## Computed volume per atom and density of crystals that contain selenium

The following 11 crystals that contain selenium were calculated with Stillinger-Weber in LAMMPS 22 Jul 2025, and the table reports their volume per atom and density. Of the quantities listed, the mean atomic mass is the one determined by the formula and not by the calculations.

| crystal | structure | volume per atom (Å³) | density (g/cm³) | mean atomic mass (u) |
|---|---|---|---|---|
| Hg4Te3Se | Pmm2 | 32.23 | 8.14 | 158.02 |
| CdHg3Se4 | P-43m | 28.03 | 7.63 | 128.76 |
| Hg2SeS | P6_3mc | 26.57 | 8.00 | 128.05 |
| CdHgSeS | P3m1 | 26.43 | 6.66 | 106.01 |
| Cd4SeS3 | Pm | 25.52 | 5.08 | 78.10 |
| ZnHg3Se2S2 | P3m1 | 25.13 | 7.34 | 111.15 |
| ZnCd2Se2S | I-4m2 | 25.02 | 5.31 | 80.03 |
| Zn6Cd6TeSe2S9 | P31m | 23.41 | 4.85 | 68.37 |
| Zn3Hg3SeS5 | P3m1 | 22.85 | 6.28 | 86.43 |
| Zn5Se4S | R3m | 22.21 | 5.05 | 67.48 |
| Zn5Se2S3 | I-4m2 | 21.03 | 4.59 | 58.10 |

Of all entries, Hg4Te3Se shows the largest volume per atom (32.23 Å³). At the other end stands Zn5Se2S3, with 21.03 Å³. Taken as a whole, the entries with a higher mean atomic mass also show a larger volume per atom in most cases.

Zn3Hg3SeS5 and Cd4SeS3 run counter to this tendency. Zn3Hg3SeS5 has the higher mean atomic mass of the two, 86.43 u against 78.10 u, but a smaller volume per atom, 22.85 Å³ against 25.52 Å³. A mean volume per atom of 23.27 Å³ is found for the 6 crystals that contain zinc, against 27.76 Å³ for all other entries.